This memo reports the electron affinity and minimum direct gap of 7 single layers. All values were calculated with WC using Quantum ESPRESSO.

| crystal | electron affinity (eV) | minimum direct gap (eV) |
|---|---|---|
| MgCl2 | 2.2 | 6.024 |
| PbCl2 | 4.3 | 3.585 |
| SnO | 2.5 | 3.177 |
| InBr3 | 4.3 | 3.023 |
| Bi2Te3 | 4.5 | 1.272 |
| MoTe2 | 3.8 | 1.154 |
| ZrHfTiSe6 | 5.3 | 0.623 |

In general, crystals with a larger minimum direct gap have a smaller electron affinity, although the relation is not strict. One exception is PbCl2, compared with MoTe2. Although the minimum direct gap of PbCl2 is larger (3.585 eV against 1.154 eV), its electron affinity (4.3 eV) is larger than that of MoTe2 (3.8 eV). Of the crystals in the table, ZrHfTiSe6 has the largest electron affinity, at 5.3 eV, and MgCl2 has the smallest, at 2.2 eV.